Calculations with PBE+D3 in Quantum ESPRESSO give the lattice parameters a of the 17 crystals with the rock-salt structure shown in the table. The mean atomic mass is not a calculated result but follows from the chemical formula.

```
crystal  mean atomic mass (u)  a (Å)
KCl                     37.27   6.38
InBi                   161.90   6.27
AgI                    117.39   6.07
HgTe                   164.09   6.06
NaBr                    51.45   5.96
CaSe                    59.52   5.91
AgBr                    93.89   5.74
AgCl                    71.66   5.53
CdS                     72.23   5.45
CdO                     64.20   4.74
NaF                     20.99   4.66
ZnO                     40.69   4.31
GaN                     41.87   4.24
MgO                     20.15   4.22
AlN                     20.49   4.05
SiC                     20.05   4.04
LiF                     12.97   3.99
```

Crystals with a higher mean atomic mass generally have a larger lattice parameter a. The tendency does not hold for CdS and KCl: the mean atomic mass of CdS is higher (72.23 u against 37.27 u), while its lattice parameter a is smaller (5.45 Å against 6.38 Å). The mean lattice parameter a is 4.42 Å for the 3 crystals that contain oxygen and 5.31 Å for the remainder.